# Computed band gap and formation energy for a set of crystals of space group I4_1/a

The following table holds results for 8 crystals of space group I4_1/a, namely their band gap and formation energy. These were computed with r2SCAN in GPAW. Unlike the other columns, the mean atomic mass needs no calculation, since it is fixed by the formula alone.

\begin{tabular}{lrrr}
\hline
crystal & mean atomic mass (u) & band gap (eV) & formation energy (eV/atom) \\
\hline
ZrHfO4 & 55.6 & 4.855 & -3.7465 \\
ScTaO4 & 48.3 & 4.280 & -3.4204 \\
TiNbO4 & 34.1 & 0.000 & -2.9365 \\
SrMoO4 & 41.3 & 4.066 & -2.7872 \\
BaMoO4 & 49.5 & 4.539 & -2.7704 \\
CaMoO4 & 33.3 & 3.713 & -2.7680 \\
HfV2H4 & 40.6 & 0.000 & -0.3484 \\
TiV2H4 & 22.0 & 0.000 & -0.3154 \\
\hline
\end{tabular}

The formation energy ranges from -3.7465 eV/atom for ZrHfO4 to -0.3154 eV/atom for TiV2H4. Across most of the table, the crystals with a higher formation energy are the ones with a lower mean atomic mass. This does not hold for BaMoO4 and TiNbO4. Although BaMoO4 has the higher formation energy of the two (-2.7704 eV/atom against -2.9365 eV/atom), its mean atomic mass is higher, at 49.5 u against 34.1 u.